**Crystals that contain carbon: calculated maximum zone-centre phonon frequency without LO shift, minimum optical phonon frequency and formation energy**

In the following table you will find 7 crystals that contain carbon together with their maximum zone-centre phonon frequency without LO shift, minimum optical phonon frequency and formation energy. All of these numbers were calculated with PBE in VASP 6.6.1.

| crystal | max. phonon at Γ, no LO shift (cm⁻¹) | min. optical phonon at Γ (cm⁻¹) | formation energy (eV/atom) |
|---|---|---|---|
| Na2CO3 (C2/m) | 1404.83 | -81.79 | -1.760 |
| SnC2O6 (C222) | 1126.82 | -260.42 | -0.821 |
| Hf2SnC (P6_3/mmc) | 579.06 | 50.78 | -0.801 |
| MgZrSeC (P3m1) | 760.60 | 101.73 | -0.229 |
| LiC6 (P6/mmm) | 1404.15 | 193.60 | -0.125 |
| Al2TeC (R3m) | 668.75 | 110.40 | 0.026 |
| Ge3C (P-4m2) | 529.40 | 95.50 | 0.533 |

Of all the crystals here, Ge3C has the highest formation energy (0.533 eV/atom), while Na2CO3 has the lowest (-1.760 eV/atom). Crystals with a higher formation energy mostly have a higher minimum optical phonon frequency as well. Ge3C and LiC6 go against this: with 0.533 eV/atom against -0.125 eV/atom, Ge3C has the higher formation energy, while its minimum optical phonon frequency (95.50 cm⁻¹) is lower than that of LiC6 (193.60 cm⁻¹).

Where you see a negative phonon frequency in the table, read it as an imaginary frequency. It shows that the structure is not stable in this form.